Table of minimum direct gaps, crystals that contain selenium

For 15 crystals that contain selenium, the minimum direct gaps were calculated with LDA using Quantum ESPRESSO. The results are collected in the following table. The structures used here are those obtained from a relaxation with r2SCAN+D3(BJ). The mean atomic mass is not a product of the calculations. It is fixed by the chemical formula.

```
crystal,structure,minimum direct gap (eV),mean atomic mass (u)
GaInTeSe,R3m,0.26,97.78
In2SeS,P-6m2,0.33,85.17
WMoSe2S2,P-6m2,0.64,83.64
ZrSe2,CdI2 type,0.97,83.06
W2SeS3,Pmm2,1.29,90.47
W2Mo2SeS7,Pm,1.37,71.91
WMo3Se2S6,Pm,1.38,68.50
WMoSe2S2,P3m1,1.39,83.64
MoSeS,C2/m,1.40,68.99
HfSe2,CdI2 type,1.40,112.14
WMoSe2S2,Cm,1.43,83.64
Mo2SeS3,C2/m,1.45,61.18
PH2SeC8F3,P-1,1.51,17.67
AlSe,C2/m,1.92,52.98
Al2SeS,P3m1,2.14,41.25
```

The minimum direct gap ranges from 0.26 eV for GaInTeSe to 2.14 eV for Al2SeS. A larger minimum direct gap generally goes together with a lower mean atomic mass in this table. Comparing HfSe2 with ZrSe2 gives a counterexample. The minimum direct gap is larger for HfSe2 (1.40 eV against 0.97 eV), while the mean atomic mass is higher (112.14 u against 83.06 u). Another exception concerns WMoSe2S2 (Cm) and WMo3Se2S6. Of the two, WMoSe2S2 (Cm) has the larger minimum direct gap, 1.43 eV as opposed to 1.38 eV. Its mean atomic mass, however, is higher than that of WMo3Se2S6, at 83.64 u against 68.50 u.